**Calculated densities of states near the Fermi level for crystals that contain hafnium**

This table holds calculated densities of states near the Fermi level for 10 crystals that contain hafnium. The method is PW91, and the program is FLEUR. The geometries come from an earlier relaxation with PBEsol, not from the method used for the values. The mean atomic mass is read off the formula. It is not an output of the calculations.

```
crystal   structure  mean atomic mass (u)  DOS within 0.2 eV of the Fermi level (states/eV per atom)
HfNbSi2      P4/mmm                 81.89                                                      0.614
HfTi2Si3       Cmmm                 59.75                                                      0.522
HfTaN2       P4/mmm                 96.86                                                      0.388
ZrHfNbN3       I4mm                 67.44                                                      0.383
HfTi2CN2     I4/mmm                 52.37                                                      0.371
HfTiSi4        F222                 56.45                                                      0.339
Hf2NbCN2      P-3m1                 81.65                                                      0.313
ZrHf2CN2      P-3m1                 81.37                                                      0.275
Hf2Ta3C5       R-3m                 95.99                                                      0.255
Zr2Hf3C5       R-3m                 77.80                                                      0.145
```

No clear link between the density of states near the Fermi level and the mean atomic mass shows up in these rows. HfTaN2 (density of states near the Fermi level 0.388 states/eV per atom) and ZrHfNbN3 (density of states near the Fermi level 0.383 states/eV per atom) are nearly level in density of states near the Fermi level. In mean atomic mass they differ clearly, 96.86 u against 67.44 u. Of the crystals here, 3 contain silicon. The density of states near the Fermi level averages 0.492 states/eV per atom among them and 0.304 states/eV per atom among the rest. The density of states near the Fermi level ranges from 0.145 states/eV per atom for Zr2Hf3C5 up to 0.614 states/eV per atom for HfNbSi2.